For 10 films that contain nitrogen, the table gives ionisation energy and electron affinity. The values come from PBE calculations run in Quantum ESPRESSO.

\begin{tabular}{lrrrr}
\hline
crystal & crystal structure & film & ionisation energy (eV) & electron affinity (eV) \\
\hline
YSc2Al2InN6(010) & – & 7 Å, Al at the surface & 4.648 & 4.545 \\
Ga3AlN4(010) & Cm & 4.8 Å & 5.517 & 4.127 \\
AlGa2N3(010) & Imm2 & 4.8 Å & 5.358 & 4.085 \\
GaAlN2(100) & Pmn2\_1 & 9.5 Å & 5.851 & 3.529 \\
Ta3N5(001) & Cmcm & 20.7 Å & 4.800 & 3.529 \\
Al5As2N3(100) & I-4m2 & 3.5 Å & 3.720 & 3.499 \\
YSc4N5(100) & C2/m & 14.1 Å & 3.814 & 3.497 \\
Sc3InN4(010) & C2/m & 8.1 Å & 3.785 & 3.365 \\
Ba3BiN(10-10) & P6\_3/mmc & 6.7 Å & 3.110 & 2.657 \\
ScAl4N5(10-10) & – & 14 Å, Sc at the surface & 3.586 & 1.942 \\
\hline
\end{tabular}

As a rule, the entries with a higher ionisation energy are also those with a larger electron affinity. GaAlN2(100) and YSc2Al2InN6(010) go against this: GaAlN2(100) has the higher ionisation energy of the two (5.851 eV against 4.648 eV), yet its electron affinity is smaller, 3.529 eV against 4.545 eV.